## Table of ionisation energy, electron affinity and minimum direct gap for films that contain tellurium

Below are calculated ionisation energy, electron affinity and minimum direct gap for 16 films that contain tellurium. Method: HSE06@PBE, program: GPAW. These runs start from structures that PBEsol had already relaxed.

| crystal | crystal structure | film | ionisation energy (eV) | electron affinity (eV) | minimum direct gap (eV) |
|---|---|---|---|---|---|
| Li2Te(111) | antifluorite | 11.2 Å | 4.966 | 1.477 | 3.78 |
| CaPbTeS(11-20) | – | 9 Å, S at the surface | 4.894 | 2.808 | 2.15 |
| MgCdTe2(110) | I-42d | 4.6 Å | 6.098 | 2.986 | 3.11 |
| CdTe(11-20) | wurtzite | 4.6 Å | 5.978 | 3.006 | 2.97 |
| Mg3TeSeS(11-20) | P3m1 | 10.6 Å | 6.032 | 3.091 | 2.94 |
| LiBiTeSe(100) | Pmn2_1 | 4.5 Å | 5.203 | 3.401 | 1.82 |
| LiAgTe(110) | half-Heusler | 6.9 Å | 4.827 | 3.428 | 2.21 |
| MgZn2Te2Se(010) | Imm2 | 6.4 Å | 5.681 | 3.434 | 2.25 |
| Zn2HgTe2Se(100) | Imm2 | 4.3 Å | 5.831 | 3.443 | 2.39 |
| ZnCd2Te3(010) | Imm2 | 13.5 Å | 5.569 | 3.505 | 2.06 |
| ZnCdHgTe3(100) | Imm2 | 6.7 Å | 5.455 | 3.581 | 1.87 |
| Li2In2TeS3(11-20) | – | 8 Å, Te at the surface | 6.393 | 3.593 | 2.86 |
| Pb2TeS(010) | C2/m | 17.6 Å | 4.856 | 3.680 | 1.18 |
| Zn2Cd2Te3S(11-20) | – | 9 Å, S at the surface | 5.878 | 3.727 | 2.15 |
| Ge2TeS(11-20) | R3m | 6.0 Å | 5.011 | 3.991 | 1.09 |
| TeSe5(100) | C2 | 10.5 Å | 6.067 | 4.747 | 1.50 |

The minimum direct gap runs from 1.09 eV for Ge2TeS(11-20) up to 3.78 eV for Li2Te(111). Minimum direct gap and electron affinity tend to move in opposite directions here. The crystals with a larger minimum direct gap mostly show a smaller electron affinity. Li2In2TeS3(11-20) and LiBiTeSe(100) go against this. Li2In2TeS3(11-20) has the larger minimum direct gap of the two (2.86 eV against 1.82 eV), yet its electron affinity is larger: 3.593 eV against 3.401 eV. A further exception: Zn2HgTe2Se(100) has a larger minimum direct gap than CaPbTeS(11-20) (2.39 eV and 2.15 eV), and still its electron affinity of 3.443 eV is larger than the 2.808 eV of CaPbTeS(11-20).